### Values of minimum direct gap and ionisation energy in films that contain potassium

For 15 films that contain potassium I have put together the minimum direct gap and ionisation energy below. None of these numbers are measured. They come from PBE calculations run in GPAW.

| crystal | crystal structure | film | minimum direct gap (eV) | ionisation energy (eV) |
|---|---|---|---|---|
| K2SiF6(110) | – | 12 Å, F at the surface | 6.697 | 8.26 |
| K2BrCl(110) | P4/mmm | 9.8 Å | 4.576 | 6.08 |
| K3BrCl2(11-20) | P-6m2 | 6.7 Å | 3.958 | 5.63 |
| KCaCO3F(11-20) | P-6m2 | 12.9 Å | 3.942 | 5.70 |
| KI(001) | – | 11 Å, K at the surface | 3.926 | 5.71 |
| KTlI2(110) | P4/mmm | 12.2 Å | 2.772 | 5.28 |
| RbKH2(11-20) | R-3m | 6.2 Å | 2.337 | 3.27 |
| K3Ag2Cl5(110) | – | 11 Å, Ag at the surface | 2.335 | 7.02 |
| K2Te(111) | antifluorite | 19.0 Å | 2.134 | 3.52 |
| KInI2(010) | – | 12 Å, K at the surface | 1.447 | 3.70 |
| K2S3(100) | Cmc2_1 | 11.0 Å | 1.353 | 4.70 |
| K2PdC2(11-20) | P-3m1 | 7.8 Å | 0.883 | 2.95 |
| K4ZnP2(11-20) | R-3m | 11.3 Å | 0.573 | 2.71 |
| K2Pb2SbP(11-20) | P3m1 | 6.7 Å | 0.550 | 3.46 |
| KAg3Se2(100) | C2/m | 7.5 Å | 0.543 | 4.03 |

The ionisation energy ranges from 2.71 eV for K4ZnP2(11-20) up to 8.26 eV for K2SiF6(110). There is a tendency for a larger minimum direct gap to go with a higher ionisation energy. It is a tendency, not a strict rule. An example that does not fit is K3BrCl2(11-20), whose minimum direct gap of 3.958 eV is larger than the 2.335 eV of K3Ag2Cl5(110), while its ionisation energy, at 5.63 eV, is lower than the 7.02 eV of K3Ag2Cl5(110). The same kind of exception shows up for RbKH2(11-20) and K2S3(100). Going by minimum direct gap, RbKH2(11-20) is ahead with 2.337 eV to 1.353 eV, and still its ionisation energy of 3.27 eV is lower than the 4.70 eV we get for K2S3(100). Among the 3 crystals that contain chlorine, the ionisation energy averages 6.24 eV, while the other crystals average 4.44 eV.